# A comparison of crystals of space group P-6m2 that contain iodine by volume per atom, band gap and density

This table contains 10 crystals of space group P-6m2 that contain iodine together with their volume per atom, band gap and density. None of the values were taken from elsewhere, since I calculated all of them with PBEsol in GPAW 26.7.0.

| crystal | volume per atom (Å³) | band gap (eV) | density (g/cm³) |
|---|---|---|---|
| Zn2AsI | 21.684 | 0.0 | 6.4 |
| Fe2AsI | 17.941 | 0.0 | 7.3 |
| Ba2Hf2P3I3 | 30.598 | 0.0 | 6.0 |
| Cd2AsI | 26.139 | 0.0 | 6.8 |
| Co2AsI | 16.094 | 0.0 | 8.2 |
| CsSr2AsI2 | 39.559 | 0.6 | 4.5 |
| RbSr2AsI2 | 38.189 | 0.8 | 4.3 |
| KSr2AsI2 | 36.962 | 1.0 | 4.1 |
| CsRbMg2I3Br3 | 36.236 | 3.3 | 4.1 |
| Cs2Mg2I3Br3 | 36.726 | 3.5 | 4.2 |

For KSr2AsI2 1.0 eV, RbSr2AsI2 0.8 eV, CsSr2AsI2 0.6 eV, where only one element changes down a group, I found that the band gap goes down with each step. When I compared the band gap with the density, a larger band gap was most of the time linked to a lower density. I noticed at least one case that does not fit. With 3.5 eV, the band gap of Cs2Mg2I3Br3 is larger than the 1.0 eV of KSr2AsI2, but the density of Cs2Mg2I3Br3 is higher, at 4.2 g/cm³ against 4.1 g/cm³. I should mention that PBEsol usually gives band gaps that are smaller than the measured values.